### Calculated band gaps for crystals of space group Pnma

This file covers 12 crystals of space group Pnma. Their band gaps are results of calculations with HSE03 in VASP 6.6.1, not measured values. All calculations start from structures previously relaxed with PBE. The mean atomic mass is not a calculated result. It follows directly from the chemical formula.

| crystal | mean atomic mass (u) | band gap (eV) |
|---|---|---|
| HfPdSi | 104.3 | 0.000 |
| Ba2Sn | 131.1 | 0.226 |
| Bi2Te3 | 160.2 | 0.870 |
| CuBiS2 | 84.2 | 1.096 |
| Bi2S3 | 102.8 | 1.830 |
| ZnTeO4 | 42.8 | 2.481 |
| ZnSeO4 | 34.7 | 3.769 |
| TiO2 | 26.6 | 4.194 |
| ScAlO3 | 24.0 | 4.635 |
| ZnSO4 | 26.9 | 5.562 |
| YScO3 | 36.4 | 5.992 |
| LuScO3 | 53.6 | 6.055 |

Crystals with a larger band gap tend to have a lower mean atomic mass, although the relation is not strict. The tendency does not hold for LuScO3 and TiO2. Although the band gap of LuScO3 is larger (6.055 eV compared with 4.194 eV), its mean atomic mass, 53.6 u, is higher than that of TiO2, 26.6 u. Of the crystals listed, 7 contain oxygen. Their mean band gap is 4.670 eV, against 0.804 eV for the remainder. Within the table, the band gap is largest for LuScO3, at 6.055 eV, and smallest for HfPdSi, at 0.000 eV. The series ZnSO4 5.562 eV, ZnSeO4 3.769 eV, ZnTeO4 2.481 eV shows the band gap decreasing with each substitution further down the group.